We report the density of states near the Fermi level and mean nearest-neighbour distance of 10 crystals that contain lead. The values were obtained from r2SCAN calculations in GPAW. The calculations do not provide the mean atomic mass. It is obtained from the formula of each crystal.

| crystal | structure | DOS within 0.2 eV of the Fermi level (states/eV per atom) | mean nearest-neighbour distance (Å) | mean atomic mass (u) |
|---|---|---|---|---|
| HgPdPb4 | I422 | 0.40 | 3.047 | 189.30 |
| PtPbTeSe | P4/mmm | 0.41 | 2.883 | 152.21 |
| GeSn3Pb4 | P2 | 0.16 | 2.800 | 157.19 |
| Li2CuPb | F-43m | 0.26 | 2.772 | 71.16 |
| MnCo2Pb | Heusler | 0.64 | 2.632 | 95.00 |
| Nb6GaPb | Pm-3 | 1.40 | 2.629 | 104.29 |
| Si2Ge3Pb2C | Pm | 0.09 | 2.252 | 87.56 |
| Si3Ge3PbC | R3m | 0.13 | 2.204 | 65.17 |
| TaRuPb2O6 | P4/mmm | 0.21 | 2.124 | 79.24 |
| Sr2RuPbO6 | I4/m | 0.19 | 2.117 | 57.95 |

The mean nearest-neighbour distance is largest for HgPdPb4 and smallest for Sr2RuPbO6. In most cases, the crystals with the higher mean atomic mass also have the larger mean nearest-neighbour distance. A departure from this pattern appears for Nb6GaPb and Li2CuPb. The mean atomic mass is higher for Nb6GaPb (104.29 u) than for Li2CuPb (71.16 u), yet the mean nearest-neighbour distance is smaller for Nb6GaPb (2.629 Å) than for Li2CuPb (2.772 Å).